## Density, elastic constant C11, elastic constant C33 and elastic constant C12, computed for crystals that contain ruthenium

So what's in the table: 17 crystals that contain ruthenium, with density, elastic constant C11, elastic constant C33 and elastic constant C12 for each, worked out using PET-OMat-S in UPET 0.3.1.

```
crystal      structure  density (g/cm³)  C11 (GPa)  C33 (GPa)  C12 (GPa)
TaRuN           P4/nmm             13.5     493.23        466     244.81
Ta4Co4NiRu      P4/mmm             13.3     249.70        277     194.28
NiIrRuGe          P4mm             13.2     273.26        295     204.59
NiRu2        CdI2 type             11.1     461.76        469     176.35
GaRu3           I4/mmm             11.1     287.64        340     242.13
Ru4BiP            P4mm             10.9     189.86        171     124.42
Co2PdRu         P4/mmm             10.3     160.35        165     211.99
Ru3Sn2            R-3m             10.0     199.96        276     177.63
Fe2NiRu2          I4mm              9.9     275.95        149      32.04
RuBiO3             R3c              9.6     267.33        138     173.02
PdRuSi           P-62m              9.2     258.03        219     196.52
Lu2FeRuSi2       P-4m2              8.8     186.02        149      63.60
Ti2Al3AgRu4       P4mm              7.8     291.95        164     102.89
Al7Cu2Ru5       P4/mmm              7.2     261.01        268     128.04
RuPbP2             R3m              6.6      99.37         59      76.69
ScFe2RuO6           R3              5.3     279.87        232     155.99
Al4CuRu           I422              4.8     113.08        149     105.39
```

In most cases, a crystal with a higher elastic constant C12 also has a higher elastic constant C33. Co2PdRu and NiRu2 don't follow the trend. The elastic constant C12 of Co2PdRu is 211.99 GPa, that of NiRu2 176.35 GPa, yet Co2PdRu has the lower elastic constant C33: 165 GPa against 469 GPa. Likewise, for RuBiO3 and Ti2Al3AgRu4 the elastic constant C12 is higher for RuBiO3 (173.02 GPa vs. 102.89 GPa), while the elastic constant C33 of RuBiO3 is lower, 138 GPa against 164 GPa. The range of elastic constant C33 runs from 59 GPa for RuPbP2 up to 469 GPa for NiRu2. The elastic constant C12 of NiRu2 is 176.35 GPa, that of Ru3Sn2 is 177.63 GPa, so hardly any difference. Their elastic constant C33, though, is 469 GPa versus 276 GPa.